For 10 crystals that contain palladium, we calculated the volume per atom and density using PBEsol as implemented in Quantum ESPRESSO, and the results are collected here. We list the mean atomic mass for reference. It follows from the formula.

| crystal | volume per atom (Å³) | mean atomic mass (u) | density (g/cm³) |
|---|---|---|---|
| PdPtSiGe (Pmn2_1) | 15.351 | 100.6 | 10.88 |
| CuAgPdSn (F-43m) | 15.862 | 99.1 | 10.38 |
| PdAsSe (P2_13) | 18.765 | 86.8 | 7.68 |
| PdAs2 (C2/c) | 19.389 | 85.4 | 7.32 |
| LaPd2P2 (I4/mmm) | 17.125 | 82.7 | 8.02 |
| PdSi (P2_13) | 14.007 | 67.3 | 7.97 |
| PdSi2 (fluorite) | 15.878 | 54.2 | 5.67 |
| Mg7Pd3 (Im-3m) | 19.711 | 48.9 | 4.12 |
| NiPd2Si6 (Immm) | 14.891 | 48.9 | 5.45 |
| Na2PdH4 (I4/mmm) | 12.866 | 22.3 | 2.88 |

The volume per atom does not follow the mean atomic mass in any obvious way here. On average, the volume per atom is 15.032 Å³ for the 4 crystals that contain silicon and 17.286 Å³ for the others.